Crystals of space group P6/mmm: density, maximum zone-centre phonon frequency without LO shift and mean nearest-neighbour distance

For 15 crystals of space group P6/mmm, density, maximum zone-centre phonon frequency without LO shift and mean nearest-neighbour distance were computed with MACE-MPA-0, using MACE, and are collected below.

| crystal | density (g/cm³) | max. phonon at Γ, no LO shift (cm⁻¹) | mean nearest-neighbour distance (Å) |
|---|---|---|---|
| HfCo3P2 | 9.756 | 363.93 | 2.32 |
| Ag2Hg | 11.773 | 133.00 | 2.83 |
| GdAg3Si2 | 7.676 | 259.79 | 2.77 |
| Ir6MoSi6 | 12.624 | 482.43 | 2.46 |
| LaYRu6Sn4 | 9.168 | 255.06 | 2.77 |
| BaHfIr6Si4 | 13.134 | 465.27 | 2.56 |
| MoB2 | 7.405 | 768.30 | 1.98 |
| FeB2 | 6.061 | 912.57 | 1.88 |
| BaZrIr6Si4 | 12.345 | 454.90 | 2.56 |
| LuRu5 | 11.317 | 263.66 | 2.67 |
| TaCo6Ge6 | 9.533 | 339.37 | 2.43 |
| ThIr5 | 18.363 | 183.94 | 2.74 |
| BaTiIr6Si4 | 12.146 | 468.92 | 2.55 |
| MnB2 | 5.931 | 868.52 | 1.88 |
| GaIr3Ge2 | 12.801 | 236.99 | 2.57 |

The highest maximum zone-centre phonon frequency without LO shift in the table belongs to FeB2 (912.57 cm⁻¹), the lowest maximum zone-centre phonon frequency without LO shift to Ag2Hg (133.00 cm⁻¹). On the whole, maximum zone-centre phonon frequency without LO shift and mean nearest-neighbour distance move in opposite directions. Where the maximum zone-centre phonon frequency without LO shift is higher, the mean nearest-neighbour distance is mostly smaller. Not every pair follows the tendency. The maximum zone-centre phonon frequency without LO shift of BaHfIr6Si4 is higher than that of TaCo6Ge6 (465.27 cm⁻¹ versus 339.37 cm⁻¹), while its mean nearest-neighbour distance of 2.56 Å is larger than the 2.43 Å of TaCo6Ge6. Some of these crystals exist only on paper, and the calculations here do not show which of them can be made.